**Calculated band gaps for crystals that contain arsenic**

Calculated with r2SCAN0 in VASP, the band gaps of 8 crystals that contain arsenic are collected in the table below. The geometries used here were relaxed with PBE in an earlier step. The mean atomic mass is not a calculated result but follows from the formula.

<table>
<tr><th>crystal</th><th>structure</th><th>mean atomic mass (u)</th><th>band gap (eV)</th></tr>
<tr><td>Li3InMo2As2O14</td><td>P-1</td><td>31.88</td><td>5.42</td></tr>
<tr><td>Li3AlMo2As2O14</td><td>P-1</td><td>27.89</td><td>5.40</td></tr>
<tr><td>VBi2AsO8</td><td>I-4</td><td>55.98</td><td>4.59</td></tr>
<tr><td>Al2In3As2P3</td><td>Cm</td><td>64.12</td><td>2.49</td></tr>
<tr><td>Al2SbAs</td><td>P-4m2</td><td>62.66</td><td>2.22</td></tr>
<tr><td>In4AsP3</td><td>Amm2</td><td>78.39</td><td>1.81</td></tr>
<tr><td>GaInAs2</td><td>R3m</td><td>83.60</td><td>1.05</td></tr>
<tr><td>GaInAs2</td><td>P3m1</td><td>83.60</td><td>0.98</td></tr>
</table>

Li3InMo2As2O14 has the largest band gap, 5.42 eV, while GaInAs2 (P3m1) has the smallest, 0.98 eV. In most pairs, the crystal with the larger band gap has the lower mean atomic mass.

The tendency fails for Li3InMo2As2O14 and Li3AlMo2As2O14. Although Li3InMo2As2O14 has the larger band gap, 5.42 eV against 5.40 eV, its mean atomic mass of 31.88 u is higher than the 27.89 u of Li3AlMo2As2O14. For the rest of the table the mean band gap is 1.71 eV, compared with 5.14 eV for the 3 crystals that contain oxygen.